Density of states near the Fermi level, energy above the bulk and band gap for a set of sheets that contain bromine

Values of density of states near the Fermi level, energy above the bulk and band gap were computed with PBE+D3(BJ) in VASP for 6 sheets that contain bromine. They are listed below.

```
crystal,form,DOS within 0.2 eV of the Fermi level (states/eV per atom),energy above the bulk (J/m²),band gap (eV)
HgPBr,2 layers,0.2,0.44,0.0
VBrClO,2 layers,0.3,0.28,0.0
WAsBr,2 layers,0.4,0.69,0.0
ZrTiBr2,2 layers,0.6,0.38,0.0
Fe2PBr,2 layers,0.7,0.57,0.0
CuBr2,single layer,0.9,0.30,0.0
```

The values show no clear connection between density of states near the Fermi level and energy above the bulk. Of all crystals in the table, WAsBr has the highest energy above the bulk, at 0.69 J/m². VBrClO has the lowest, at 0.28 J/m².